Mean nearest-neighbour distance and surface energy of films with (100) faces

The mean nearest-neighbour distance and surface energy of 15 films with (100) faces, calculated at the PET-OMat-S level with UPET 0.3.1, are listed in the table.

```
crystal         crystal structure    film  mean nearest-neighbour distance (Å)  surface energy (J/m²)
CoNiRu(100)                P2_1/m   8.7 Å                                 2.47                    2.6
Co2Si(100)                   Pnma   9.8 Å                                 2.31                    2.3
PtRu(100)                  Pmn2_1   4.1 Å                                 2.50                    2.3
WP(100)                    I4_1md   6.4 Å                                 2.41                    2.1
AlNiCu(100)                  I4mm   5.9 Å                                 2.44                    1.9
Ni2Cu5(100)                  C2/m   8.2 Å                                 2.47                    1.9
MoGe2(100)                   Pnma   9.5 Å                                 2.60                    1.4
Sc2AlN3(100)               Cmc2_1  10.6 Å                                 1.97                    1.4
Lu2Pd2Pb(100)              P4/mbm   3.8 Å                                 2.85                    1.1
PdPtSn8(100)                 C222  13.1 Å                                 2.75                    0.6
InAg3(100)                   C2/m   5.0 Å                                 2.92                    0.6
Al2InAs2P(100)               Imm2   4.1 Å                                 2.41                    0.5
Ge3SnPb2(100)               I-4m2   6.7 Å                                 2.78                    0.5
GaIn2Sb3(100)               I-4m2   4.6 Å                                 2.75                    0.3
CO2(100)                 P4_12_12   4.1 Å                                 1.25                   -1.0
```

The mean nearest-neighbour distances are not ordered in any evident manner by the surface energies.